Calculations with SCAN in VASP gave the band gap and lattice parameter a shown here. The table contains 7 crystals with the rock-salt structure that contain tellurium.

```
crystal,band gap (eV),a (Å)
CdTe,0.000,6.06
LaTe,0.000,6.48
BiTe,0.000,6.43
PbTe,0.922,6.50
CaTe,1.949,6.38
BaTe,1.972,7.05
SrTe,2.133,6.70
```

Consider the series CaTe 1.949 eV, SrTe 2.133 eV, BaTe 1.972 eV. One element moves down its group, but the band gap shows no steady trend. Crystals with a larger lattice parameter a mostly have a larger band gap as well. This is a tendency, and exceptions occur. Against the trend, the band gap of LaTe is smaller than that of CaTe, at 0.000 eV against 1.949 eV. This holds although the lattice parameter a of LaTe is larger, at 6.48 Å against 6.38 Å. The lattice parameter a is almost equal for LaTe (6.48 Å) and PbTe (6.50 Å). The band gap is 0.000 eV for LaTe and 0.922 eV for PbTe.